**Survey of change in volume per atom, substitution energy and distance to the site's neighbours across point defects in crystals that contain bismuth**

This table reports calculated change in volume per atom, substitution energy and distance to the site's neighbours for 16 point defects in crystals that contain bismuth. All values come from SevenNet-l3i5 calculations performed in SevenNet 0.13.0.

| crystal | crystal structure | defect | change in volume (%) | substitution energy (eV) | mean distance to neighbours (Å) |
|---|---|---|---|---|---|
| Al4Bi2O9 | Pbam | Zn-doped, cell of 30 atoms | 3.467 | 5.64 | 2.1020 |
| B3BiSbAs | P3m1 | Se-doped, cell of 24 atoms | 0.250 | −0.09 | 2.2073 |
| SiBi12O20 | I23 | N-doped, cell of 33 atoms | 0.767 | 4.35 | 2.2220 |
| La2BiO2 | I4/mmm | N-doped, cell of 25 atoms | 0.693 | 3.76 | 2.3326 |
| Cs2AgBiCl6 | Fm-3m | Ti-doped, cell of 40 atoms | −2.246 | −2.41 | 2.4011 |
| BaBiO3 | R-3 | P-doped, cell of 30 atoms | 3.361 | 4.29 | 2.5182 |
| Nb2BiSbS4 | P-3m1 | Cl-doped, cell of 32 atoms | 0.876 | 0.20 | 2.5590 |
| Al2Ni12BiSb | Fmm2 | Ga-doped, cell of 32 atoms | 0.139 | 0.51 | 2.5783 |
| SrBi2O6 | P-31m | Se-doped, cell of 27 atoms | 3.862 | 1.94 | 2.6479 |
| YBiO4 | I4_1/amd | Ba-doped, cell of 24 atoms | 7.248 | 4.63 | 2.6539 |
| Y3BiO3 | C2/m | P-doped, cell of 28 atoms | 2.731 | 3.29 | 2.6853 |
| YPtBi | half-Heusler | Co-doped, cell of 24 atoms | −1.669 | 1.67 | 2.8537 |
| In2Au3Pd6Bi | I4/mmm | Mg-doped, cell of 24 atoms | 0.111 | −0.84 | 2.9794 |
| Bi | R-3m | Ag-doped, cell of 32 atoms | −1.598 | 0.55 | 3.1591 |
| NaBi2 | cubic Laves | Sn-doped, cell of 24 atoms | −1.037 | −0.01 | 3.2156 |
| TlBi2 | P6/mmm | Ag-doped, cell of 36 atoms | −0.528 | 0.55 | 3.6420 |

The data suggest a general tendency: where the substitution energy is higher, the change in volume per atom is usually larger too. Co-doped YPtBi and Se-doped B3BiSbAs go against this tendency. Co-doped YPtBi has the higher substitution energy of the two (1.67 eV against −0.09 eV). Yet its change in volume per atom is smaller: −1.669 % against 0.250 %. The change in volume per atom ranges from −2.246 % for Ti-doped Cs2AgBiCl6 to 7.248 % for Ba-doped YBiO4.

The defects are neutral, and their energies refer to atoms exchanged with the pure elements.